**Films with (11-20) faces and their band gap and ionisation energy**

The table below lists band gap and ionisation energy for 13 films with (11-20) faces. All values are calculated, using PBE in SIESTA. Before these runs, the structures were relaxed with a different method, r2SCAN.

| crystal | crystal structure | film | band gap (eV) | ionisation energy (eV) |
|---|---|---|---|---|
| InP(11-20) | wurtzite | 6.3 Å | 1.35 | 5.4 |
| Na2PtC2(11-20) | P-3m1 | 4.5 Å | 0.91 | 2.6 |
| NaLuS2(11-20) | R-3m | 7.7 Å | 2.51 | 4.8 |
| ZnCdSeS(11-20) | R3m | 4.0 Å | 2.59 | 6.0 |
| BaCd2P2(11-20) | P-3m1 | 6.7 Å | 0.62 | 3.5 |
| GaInBiAs(11-20) | R3m | 6.6 Å | 0.23 | 4.4 |
| SnPbSe2(11-20) | R-3m | 4.3 Å | 1.32 | 4.5 |
| Ba2PCl(11-20) | R-3m | 4.6 Å | 1.96 | 2.5 |
| ScAlO3(11-20) | R3c | 7.6 Å | 3.71 | 6.4 |
| K2PtC2(11-20) | P-3m1 | 10.4 Å | 0.75 | 1.9 |
| Zn2SeS(11-20) | P3m1 | 3.9 Å | 3.55 | 6.1 |
| Zn5Te4Se(11-20) | R3m | 8.5 Å | 2.03 | 5.3 |
| AlGa2Sb2As(11-20) | P3m1 | 4.2 Å | 1.50 | 4.9 |

If you sort by band gap, the ionisation energy mostly rises along with it. A larger band gap tends to mean a higher ionisation energy. NaLuS2(11-20) and InP(11-20) go against this. NaLuS2(11-20) has the larger band gap of the two (2.51 eV against 1.35 eV), but its ionisation energy is lower: 4.8 eV against 5.4 eV. The ionisation energy ranges from 1.9 eV for K2PtC2(11-20) to 6.4 eV for ScAlO3(11-20). Group the crystals by whether they contain zinc. The 3 that do have a mean ionisation energy of 5.8 eV. The others come to 4.1 eV.